Calculated values of density of states near the Fermi level, mean nearest-neighbour distance and formation energy are reported here for 10 crystals of three elements. They were obtained with GPAW 26.7.0 at the PBE level.

| crystal | structure | DOS within 0.2 eV of the Fermi level (states/eV per atom) | mean nearest-neighbour distance (Å) | formation energy (eV/atom) |
|---|---|---|---|---|
| TaNbW2 | Pmmm | 0.71 | 2.800 | −0.0573 |
| BaSrSi4 | P-3m1 | 0.26 | 2.712 | −0.3527 |
| WSiGe | C2/m | 0.19 | 2.632 | −0.1188 |
| HfPtSi2 | Pmma | 0.51 | 2.577 | −0.5946 |
| ZrTiSi2 | Pmn2_1 | 0.30 | 2.546 | −0.8434 |
| Al2NiCu | P4/mmm | 0.24 | 2.527 | −0.4438 |
| Ta3NbP4 | Pmmm | 0.65 | 2.515 | −0.5013 |
| Al5Co4Ni | P4/m | 0.55 | 2.478 | −0.5892 |
| TaSiC | P3_212 | 0.33 | 2.345 | 0.4170 |
| Ni4Pt2Si3 | Amm2 | 0.24 | 2.341 | −0.5453 |

We find no consistent trend linking the density of states near the Fermi level to the mean nearest-neighbour distance among the entries listed.